## Band gap and net spin moment per atom for single layers

We calculated the band gap and net spin moment per atom of 10 single layers with HSE06, using VASP 6.6.1. The values are collected below. All calculations start from structures relaxed with rev-vdW-DF2.

```
crystal    band gap (eV)  net moment per atom (μB)
Ni2SbPS6            0.00                     0.200
HfCrTe2S2           0.00                     0.443
NbCrTe4             0.00                     0.478
NbCrSe4             0.00                     0.478
CrPCl               1.81                     0.667
CrPI                0.00                     0.667
CrCl3               4.03                     0.750
MnCdCl4             4.59                     0.833
CrClO               3.38                     1.000
Cr2TeSe2            0.53                     1.200
```

The net spin moment per atom mostly follows the band gap. A crystal whose band gap is larger usually also has a larger net spin moment per atom. CrCl3 and Cr2TeSe2 break the pattern. CrCl3 has the larger band gap, 4.03 eV to 0.53 eV, but its net spin moment per atom is smaller, 0.750 μB to 1.200 μB. The mean band gap is 3.45 eV for the 4 crystals that contain chlorine and 0.09 eV for all others.